## Calculated band gaps of crystals of space group Cm

For this exercise we computed the band gaps of 8 crystals of space group Cm with SCAN, using VASP, and collected the results in the following table. The structures entering these calculations come from an earlier relaxation with PBEsol. Only the mean atomic mass stands apart here, as it is obtained from the formula and not from the calculations.

| crystal | band gap (eV) | mean atomic mass (u) |
|---|---|---|
| MgZn3S4 | 2.95 | 43.59 |
| MgZn3Se4 | 2.06 | 67.04 |
| MgZn3O4 | 1.74 | 35.56 |
| Al5Sb3AsP | 1.02 | 60.61 |
| Al5In2Sb5P2 | 0.58 | 73.95 |
| Li2Mn3Te4 | 0.17 | 76.57 |
| TaNb3AsP3 | 0.00 | 78.44 |
| ScSbTe2S | 0.00 | 90.80 |

Going down the group in MgZn3O4 1.74 eV, MgZn3S4 2.95 eV, MgZn3Se4 2.06 eV, the band gap follows no single direction. Crystals with a higher mean atomic mass tend to have a smaller band gap. You can see an exception in MgZn3S4 and MgZn3O4: MgZn3S4 has the higher mean atomic mass of the two, 43.59 u compared with 35.56 u, and still its band gap (2.95 eV) is larger than that of MgZn3O4 (1.74 eV). For the 3 crystals in the table that contain zinc, the band gap averages 2.25 eV. The other crystals have a mean band gap of 0.35 eV.